A table of outward shift of the neighbours and defect formation energy for zirconium vacancies in crystals that contain sulfur

For 6 zirconium vacancies in crystals that contain sulfur, we calculate the outward shift of the neighbours and defect formation energy with PET-OMat-S+D3(BJ), running the calculations in UPET, and collect the results in the table below.

```
crystal     crystal structure                                               defect  mean outward shift of neighbours (Å)  defect formation energy (eV)
ZrTiS4                  P-3m1                         Zr vacancy, cell of 23 atoms                                -0.043                         8.900
Zr2SeS3                 P-3m1           Zr vacancy (site 2 of 3), cell of 35 atoms                                -0.256                         7.034
Zr2TiSe4S2               P3m1  Zr vacancy (next to 3 S and 3 Se), cell of 35 atoms                                 0.151                         6.493
Zr2HfSe3S3               P3m1           Zr vacancy (site 1 of 2), cell of 35 atoms                                 0.172                         6.490
ZrHf2Se5S                P3m1                         Zr vacancy, cell of 35 atoms                                 0.182                         6.484
ZrHf2Se3S3               P3m1                         Zr vacancy, cell of 35 atoms                                 0.171                         6.426
```

No crystal here has a defect formation energy above that of the Zr vacancy in ZrTiS4, 8.900 eV, and none falls below that of the Zr vacancy in ZrHf2Se3S3, 6.426 eV. Crystals with a larger outward shift of the neighbours mostly have a lower defect formation energy. With an outward shift of the neighbours of -0.043 Å, the Zr vacancy in ZrTiS4 outranks the Zr vacancy in Zr2SeS3 at -0.256 Å. Its defect formation energy, however, comes out higher: 8.900 eV for the Zr vacancy in ZrTiS4 against 7.034 eV for the Zr vacancy in Zr2SeS3. The mean defect formation energy reaches 6.467 eV in the 3 crystals that contain hafnium and 7.476 eV in the remaining crystals.

Each defect is neutral, and its energy describes the exchange of atoms with the pure elements.